**Calculated mean nearest-neighbour distance and surface energy of films that contain gallium**

This table gives calculated mean nearest-neighbour distance and surface energy for 14 films that contain gallium. The method is PET-OMAD-S+D3(BJ), and the program is UPET.

| crystal | crystal structure | film | mean nearest-neighbour distance (Å) | surface energy (J/m²) |
|---|---|---|---|---|
| GaAlN2(100) | Pmn2_1 | 7.9 Å | 1.8534 | 2.5 |
| GaInSbAs(11-20) | P3m1 | 4.3 Å | 2.5059 | 0.7 |
| Sc2GaN3(001) | I4/mmm | 13.2 Å | 2.1058 | 1.7 |
| Al3Ga2As3P2(11-20) | R3m | 7.9 Å | 2.3748 | 1.1 |
| GaAlSb2(110) | I-42d | 4.3 Å | 2.6077 | 0.7 |
| AgGaS2(110) | I-42d | 10.0 Å | 2.2897 | 0.7 |
| Al2GaInN4(010) | Cm | 6.5 Å | 1.8731 | 2.2 |
| Ga2InN3(100) | Cmc2_1 | 9.9 Å | 1.9286 | 2.1 |
| Al4GaSb5(100) | Imm2 | 6.5 Å | 2.6373 | 0.8 |
| GaInN2(11-20) | R-3m | 4.8 Å | 2.1269 | 2.2 |
| Ga5As4P(11-20) | R3m | 4.0 Å | 2.3726 | 0.8 |
| Al2GaP3(11-20) | P3m1 | 3.9 Å | 2.2882 | 1.1 |
| GaInO3(11-20) | R3c | 5.3 Å | 1.9565 | 1.6 |
| Ga5SbAs4(010) | Cm | 8.1 Å | 2.4466 | 0.9 |

In general, the mean nearest-neighbour distance is smaller where the surface energy is higher, though not in every case. Ga5SbAs4(010) and AgGaS2(110) go against the tendency. With 0.9 J/m² against 0.7 J/m², the surface energy of Ga5SbAs4(010) is higher, while its mean nearest-neighbour distance, 2.4466 Å, is larger than that of AgGaS2(110), 2.2897 Å. Al4GaSb5(100) has the largest mean nearest-neighbour distance in the table, 2.6373 Å, and GaAlN2(100) has the smallest, at 1.8534 Å.